For 11 crystals of space group Ama2 I ran SevenNet-0+D3(BJ) calculations in SevenNet. The table shows the resulting lattice parameter a and density. The mean atomic mass column comes straight from the chemical formula, not from the calculations.

| crystal | a (Å) | density (g/cm³) | mean atomic mass (u) |
|---|---|---|---|
| ZnIn2Se4 | 8.06 | 5.41 | 87.3 |
| La2YNbO7 | 7.73 | 6.04 | 52.0 |
| Be2SiSnN4 | 5.98 | 4.78 | 27.6 |
| In2CuAgS4 | 7.93 | 4.86 | 66.2 |
| MoO3 | 6.81 | 3.83 | 36.0 |
| BaMgTe2O7 | 5.60 | 5.57 | 48.1 |
| BaMgSe2O7 | 5.33 | 4.88 | 39.2 |
| BaMgS2O7 | 5.33 | 4.05 | 30.7 |
| InAgS2 | 8.28 | 4.88 | 71.7 |
| CrO3 | 5.72 | 2.98 | 25.0 |
| CuInS2 | 7.78 | 4.84 | 60.6 |

The 4 crystals that contain indium have a mean lattice parameter a of 8.01 Å, the others one of 6.07 Å. The lattice parameter a and the mean atomic mass follow each other fairly well: a larger lattice parameter a mostly means a higher mean atomic mass, with some exceptions. I'd point to Be2SiSnN4 and BaMgSe2O7 as one exception. The lattice parameter a is 5.98 Å for Be2SiSnN4 and 5.33 Å for BaMgSe2O7, while the mean atomic mass is 27.6 u for Be2SiSnN4 and 39.2 u for BaMgSe2O7, so the mean atomic mass of Be2SiSnN4 is lower despite its larger lattice parameter a.